### Debye temperature and lattice parameter c across crystals of space group C222 that contain boron

Listed are 6 crystals of space group C222 that contain boron with their Debye temperature and lattice parameter c, as calculated with MACE-MPA-0 in MACE 0.3.16. These results say nothing about whether each crystal can be made, and some of them exist only as calculated structures.

```
crystal      elastic Debye temperature (K)   c (Å)
Ga4B2SbAsP4                         322.40  5.1370
Y2FeCo3B4                           585.23  5.0348
Y2Fe3CoB4                           550.46  5.0640
Al2B4P5N                            650.28  4.5882
Al2B4PN5                            982.52  4.0786
B6SbAsP4                            592.23  4.6687
```

The largest lattice parameter c is found for Ga4B2SbAsP4 and the smallest lattice parameter c for Al2B4PN5, at 5.1370 Å and 4.0786 Å. Sorting by lattice parameter c gives precisely the opposite order to sorting by Debye temperature, with no exception.